Table of Debye temperature, Poisson's ratio and mean nearest-neighbour distance: crystals that contain lithium

We calculated the Debye temperature, Poisson's ratio and mean nearest-neighbour distance of 8 crystals that contain lithium with MACE-MPA-0, using MACE. The results are collected in the table. The mean atomic mass column needs no calculation, since it follows from the formula alone.

```
crystal      structure  elastic Debye temperature (K)  Poisson's ratio  mean atomic mass (u)  mean nearest-neighbour distance (Å)
Li2LaIn        Heusler                         317.06             0.21                 66.90                               3.0649
Li6BiSb         P4/mmm                         305.51             0.17                 46.55                               2.8646
LiSbSe2           Pmmn                         219.90             0.25                 71.66                               2.7611
Li6ZnCl8         Fm-3m                         342.81             0.27                 26.04                               2.5406
Li2MgSnS4           Pc                         297.62             0.29                 35.64                               2.4299
Li2PbAsN        P4/mmm                         271.94             0.30                 62.00                               2.3076
Li4TaNb3O12         R3                         494.97             0.26                 33.97                               1.9444
Na2Li2B2O5          P1                         513.22             0.30                 14.68                               1.6554
```

If one sorts the crystals by mean nearest-neighbour distance, the Poisson's ratio mostly moves the other way: a larger mean nearest-neighbour distance tends to come with a lower Poisson's ratio. One exception is Li2MgSnS4. Its mean nearest-neighbour distance is larger than that of Li4TaNb3O12 (2.4299 Å against 1.9444 Å), and still its Poisson's ratio, at 0.29, is higher than that of Li4TaNb3O12, at 0.26.